Crystals of three elements: density, bulk modulus, shear modulus and mean nearest-neighbour distance

This table contains 8 crystals of three elements. Their density, bulk modulus, shear modulus and mean nearest-neighbour distance were not taken from experiment but calculated with PET-OMat-S in UPET.

| crystal | density (g/cm³) | bulk modulus (GPa) | shear modulus (GPa) | mean nearest-neighbour distance (Å) |
|---|---|---|---|---|
| Ni6Si2C (P-62m) | 7.64 | 218.17 | 84.0 | 2.194 |
| TiCo6Si6 (P6/mmm) | 6.20 | 204.12 | 129.8 | 2.357 |
| KPbBi (Imma) | 6.82 | 23.52 | 4.8 | 3.531 |
| Cu2PdRh3 (P-62m) | 10.93 | 187.88 | 63.9 | 2.666 |
| Nb3P2C (R32) | 6.59 | 198.64 | 99.6 | 2.450 |
| CoAgAs4 (P2_1/c) | 7.18 | 94.08 | 42.7 | 2.390 |
| Ni3Pt3Pb2 (P-4m2) | 15.40 | 155.37 | 45.5 | 2.786 |
| CrMo3N4 (P2/m) | 8.52 | 326.42 | 204.1 | 2.117 |

The shear modulus and the bulk modulus largely increase together: the higher the bulk modulus, the higher the shear modulus in most cases. An exception to this tendency is Ni6Si2C: its bulk modulus is higher than that of TiCo6Si6 (218.17 GPa against 204.12 GPa), yet its shear modulus is lower (84.0 GPa against 129.8 GPa). At the upper end of the range of shear modulus lies CrMo3N4 with 204.1 GPa. At the lower end lies KPbBi with 4.8 GPa.